### Computed elastic constant C11, Debye temperature and mean nearest-neighbour distance across crystals that contain antimony

The table lists elastic constant C11, Debye temperature and mean nearest-neighbour distance for 10 crystals that contain antimony, calculated with MACE-MPA-0 in MACE 0.3.16.

| crystal | structure | C11 (GPa) | elastic Debye temperature (K) | mean nearest-neighbour distance (Å) |
|---|---|---|---|---|
| InAuSb2 | P-4m2 | 64.17 | 108.38 | 2.73 |
| SnSb7 | R3m | 65.28 | 133.52 | 2.92 |
| AlIn2AuSb4 | P-4m2 | 71.59 | 158.96 | 2.73 |
| In3SbAs2 | P3m1 | 76.41 | 193.29 | 2.71 |
| ZnAlSbSe | R3m | 79.93 | 246.25 | 2.53 |
| In5SbAs4 | I-4m2 | 80.79 | 201.43 | 2.71 |
| LaYSb2 | R-3m | 94.85 | 240.11 | 3.17 |
| Li2BiSbS4 | P4/mmm | 126.96 | 319.45 | 2.67 |
| Ni4Bi3Sb | P-6m2 | 144.72 | 257.19 | 2.65 |
| Ba2NbSbO6 | P4/mmm | 215.67 | 395.20 | 2.25 |

A higher elastic constant C11 mostly goes with a higher Debye temperature. Not every pair follows the rule. The elastic constant C11 of In5SbAs4 is higher than that of ZnAlSbSe, 80.79 GPa against 79.93 GPa, yet its Debye temperature, 201.43 K, is lower than that of ZnAlSbSe, 246.25 K. Of all entries, Ba2NbSbO6 has the highest elastic constant C11, 215.67 GPa, and InAuSb2 the lowest, 64.17 GPa. Of the crystals listed, 4 contain indium. Their mean elastic constant C11 is 73.24 GPa, that of the others 121.23 GPa.